Calculation of degree of spin polarisation near the Fermi level and net spin moment per atom for crystals that contain cobalt

The table lists the degree of spin polarisation near the Fermi level and net spin moment per atom of 8 crystals that contain cobalt, as calculated with optB86b-vdW in VASP 6.6.1. Relaxation of the crystal structures was carried out earlier with PBEsol. The mean atomic mass in the table is not a result of the calculations but follows from the formula.

```
crystal     structure  degree of spin polarisation (%)  net moment per atom (μB)  mean atomic mass (u)
ZrVCo4Si4        C2/m                                6                     0.044                 49.02
MnFeCo2Ni4       Pmm2                                9                     1.345                 57.93
MnCoSi       P6_3/mmc                               22                     0.815                 47.32
AlCo2Cu          C2/c                               44                     0.481                 52.10
MnCoSn       P6_3/mmc                               18                     1.133                 77.53
Y2MnCoO6        P-6m2                               72                     0.556                 38.77
CoCu2        fluorite                               79                     0.508                 62.01
MnCo        CsCl type                               79                     2.000                 56.94
```

No clear relation between the degree of spin polarisation near the Fermi level and the net spin moment per atom is seen in this table.